## Data set on crystals that contain scandium, with Fermi velocity, mean nearest-neighbour distance and maximum zone-centre phonon frequency without LO shift

The table lists Fermi velocity, mean nearest-neighbour distance and maximum zone-centre phonon frequency without LO shift for 12 crystals that contain scandium, all calculated with PBEsol in CP2K.

| crystal | mean Fermi velocity (×10⁵ m/s) | mean nearest-neighbour distance (Å) | max. phonon at Γ, no LO shift (cm⁻¹) |
|---|---|---|---|
| ScZnSb (half-Heusler) | 4.9 | 2.7846 | 185.02 |
| ScTe (rock salt) | 5.9 | 2.9097 | 212.17 |
| ScAlSb2 (P4/mmm) | 5.4 | 2.8836 | 234.32 |
| ScSe (rock salt) | 6.8 | 2.7062 | 246.71 |
| ScS (rock salt) | 7.8 | 2.5737 | 327.37 |
| ScH2 (fluorite) | 5.8 | 2.0434 | 1217.55 |
| ScAlAs2 (P4/mmm) | 5.9 | 2.6781 | 267.27 |
| ScAg2 (I4/mmm) | 5.1 | 2.8890 | 218.00 |
| ScAu2 (I4/mmm) | 5.9 | 2.8472 | 225.29 |
| Sc2ZnPb (P4/mmm) | 3.3 | 2.9640 | 214.83 |
| ScB2 (P6/mmm) | 6.1 | 2.0403 | 767.86 |
| ScAu (CsCl type) | 5.4 | 2.9027 | 156.06 |

In maximum zone-centre phonon frequency without LO shift, the table spanned 156.06 cm⁻¹ (ScAu) to 1217.55 cm⁻¹ (ScH2). On the whole, a larger mean nearest-neighbour distance went with a lower maximum zone-centre phonon frequency without LO shift in this table.

ScAg2 and ScZnSb did not fit the tendency. ScAg2 had the larger mean nearest-neighbour distance, 2.8890 Å against 2.7846 Å, and still the higher maximum zone-centre phonon frequency without LO shift, 218.00 cm⁻¹ against 185.02 cm⁻¹. The tendency also failed for Sc2ZnPb compared with ScAu: the mean nearest-neighbour distance was 2.9640 Å for Sc2ZnPb and 2.9027 Å for ScAu, so Sc2ZnPb had the larger mean nearest-neighbour distance, but the maximum zone-centre phonon frequency without LO shift of Sc2ZnPb (214.83 cm⁻¹) was higher than that of ScAu (156.06 cm⁻¹). Going down the group in ScS 327.37 cm⁻¹, ScSe 246.71 cm⁻¹, ScTe 212.17 cm⁻¹, the maximum zone-centre phonon frequency without LO shift decreased at every step. The mean nearest-neighbour distance was almost equal for ScH2 and ScB2, at 2.0434 Å and 2.0403 Å, while the maximum zone-centre phonon frequency without LO shift differed clearly, at 1217.55 cm⁻¹ and 767.86 cm⁻¹.